### Values of band gap and mean nearest-neighbour distance for single layers

We calculated band gap and mean nearest-neighbour distance for 18 single layers. The method was r2SCAN+D3(BJ) and the program was VASP. The results are collected in the table below.

```
crystal      band gap (eV)  mean nearest-neighbour distance (Å)
As2O3                 4.48                               1.7815
AgF2                  0.00                               2.0875
YCI                   0.00                               2.2509
La2CIBrN              0.00                               2.2944
In2O                  0.00                               2.4183
GeSeS                 0.41                               2.4645
WTeS                  1.35                               2.5235
ZrSn3S8               1.13                               2.5634
HfTaTe2S2             0.00                               2.5962
HfPt3Te4Se4           0.53                               2.5973
GaTlTeSe              1.57                               2.6567
ZnSnTe2               1.17                               2.7057
ZrSn3Se8              0.55                               2.7099
MoTe2                 0.00                               2.7324
ScSb3Te2Se4           1.09                               2.7837
HfTe5                 0.00                               2.8836
Bi3Se4                0.00                               2.8991
ScSbTe3               1.19                               2.9337
```

The mean nearest-neighbour distance and the band gap show no clear relation in this table.